# Crystals that contain gallium: minimum direct gap and formation energy

This table covers 11 crystals that contain gallium. For each one it gives the minimum direct gap and formation energy. We calculated these with PBE, using CP2K.

| crystal | minimum direct gap (eV) | formation energy (eV/atom) |
|---|---|---|
| GaHgSe2 (I-42m) | 0.7 | -0.251 |
| Ga3InN4 (P3m1) | 0.5 | -0.252 |
| GaAgTe2 (I-42d) | 0.2 | -0.287 |
| GaAlAs2 (C222) | 0.9 | -0.425 |
| AlGa3AsP3 (Amm2) | 1.2 | -0.465 |
| Al4GaIn2P7 (Imm2) | 1.4 | -0.498 |
| Al3Ga3In2N8 (Pm) | 1.0 | -0.624 |
| Ga3AlN4 (Pm) | 2.2 | -0.690 |
| Sc3GaN4 (Pm) | 1.4 | -1.390 |
| Ga2O3 (Ia-3) | 2.3 | -1.772 |
| Ga2SiO5 (Pnnm) | 3.1 | -2.130 |

Of all the crystals, GaHgSe2 has the highest formation energy (-0.251 eV/atom). Ga2SiO5 has the lowest formation energy (-2.130 eV/atom). Crystals with a larger minimum direct gap mostly have a lower formation energy. This is a trend, not a strict rule. An exception is GaHgSe2. Its minimum direct gap is larger than that of GaAgTe2, at 0.7 eV against 0.2 eV. Its formation energy is higher, though, at -0.251 eV/atom against -0.287 eV/atom.

Some of these crystals exist only on paper. The calculations do not show whether all of them can be made.